Mean nearest-neighbour distances of crystals of four elements

Below are the mean nearest-neighbour distances of 8 crystals of four elements. They come from SevenNet-l3i5 calculations in SevenNet 0.13.0. Mean atomic masses are taken from the formula alone.

| crystal | structure | mean atomic mass (u) | mean nearest-neighbour distance (Å) |
|---|---|---|---|
| LuNbSi2O8 | I-4m2 | 38 | 1.73 |
| Ca2TiSnO6 | Pmm2 | 34 | 2.03 |
| KLaSn2O6 | P4/mmm | 51 | 2.21 |
| Cu2HgSnS4 | I-42m | 72 | 2.38 |
| TaWMoP3 | P-6m2 | 92 | 2.47 |
| AlGaFePd | P4mm | 65 | 2.52 |
| Sr2TiBiSe6 | P4/mmm | 91 | 2.76 |
| BaSrHgAs2 | P3m1 | 115 | 3.02 |

- A trend links the two properties. When the mean atomic mass is higher, the mean nearest-neighbour distance is usually larger as well.
- An exception is LuNbSi2O8. Its mean atomic mass of 38 u is higher than the 34 u of Ca2TiSnO6. Its mean nearest-neighbour distance of 1.73 Å is smaller than the 2.03 Å of Ca2TiSnO6.
- BaSrHgAs2 has the largest mean nearest-neighbour distance, 3.02 Å. LuNbSi2O8 has the smallest mean nearest-neighbour distance, 1.73 Å.